Listed here are 15 crystals of space group P-3m1 together with their formation energy and Debye temperature, each obtained from a PBEsol calculation in VASP. Calculations of this kind do not show whether all of these crystals can actually be made, and some of them exist only on paper.

| crystal | formation energy (eV/atom) | elastic Debye temperature (K) |
|---|---|---|
| ZnCdC2N4 | 0.019 | 342 |
| Ti2CN4 | -0.971 | 421 |
| Ba3HfSn2O9 | -2.722 | 492 |
| Cs2BrCl | -1.954 | 123 |
| CoCuSn2 | -0.079 | 302 |
| TiNbC2 | -0.370 | 755 |
| TiAl2Ru3 | -0.720 | 513 |
| Cs3Br2Cl | -1.924 | 145 |
| ScGaCu2O4 | -1.896 | 449 |
| Al2CuRu3 | -0.255 | 488 |
| BaCa2Sb2 | -1.057 | 205 |
| KAu3Se2 | -0.350 | 108 |
| CuIr | 0.110 | 365 |
| AlIn2Sb3 | 0.013 | 155 |
| SrZn2N2 | -0.395 | 510 |

The Debye temperature and the formation energy show no clear relation in this table. A near match in Debye temperature (492 K for Ba3HfSn2O9, 488 K for Al2CuRu3) does not carry over to the formation energy, which is -2.722 eV/atom for Ba3HfSn2O9 and -0.255 eV/atom for Al2CuRu3. Of the crystals in the table, CuIr has the highest formation energy, at 0.110 eV/atom, and Ba3HfSn2O9 has the lowest, at -2.722 eV/atom.